Results for crystals of space group P-1 that contain sulfur: lattice parameter b and volume per atom

For this sheet I ran PBE+D3(BJ) calculations in GPAW on 12 crystals of space group P-1 that contain sulfur. The table gives the resulting lattice parameter b and volume per atom.

```
crystal     b (Å)  volume per atom (Å³)
MnS2         6.07                  15.6
Pt2Se3S      6.08                  19.2
MnReS4       6.22                  16.8
Zr3Se2S4     6.34                  22.6
Re3S4Cl      6.39                  20.0
Sn3Se2S4     6.44                  23.5
Sn3Se4S2     6.54                  24.5
ReSeS        6.56                  18.9
Ti2NbSnS8    6.57                  19.6
NbSeSBr2     6.61                  24.7
Sb8Te10SeS   8.39                  30.3
As2S3        8.49                  23.5
```

I find the largest volume per atom for Sb8Te10SeS (30.3 Å³) and the smallest for MnS2 (15.6 Å³). Crystals with a larger volume per atom mostly have a larger lattice parameter b as well.

I note an exception in Zr3Se2S4 and ReSeS: Zr3Se2S4 has the larger volume per atom (22.6 Å³, against 18.9 Å³ for ReSeS), while its lattice parameter b of 6.34 Å is smaller than the 6.56 Å of ReSeS. Split into two groups, the table gives a mean volume per atom of 23.4 Å³ for the 7 crystals that contain selenium and 19.1 Å³ for all others.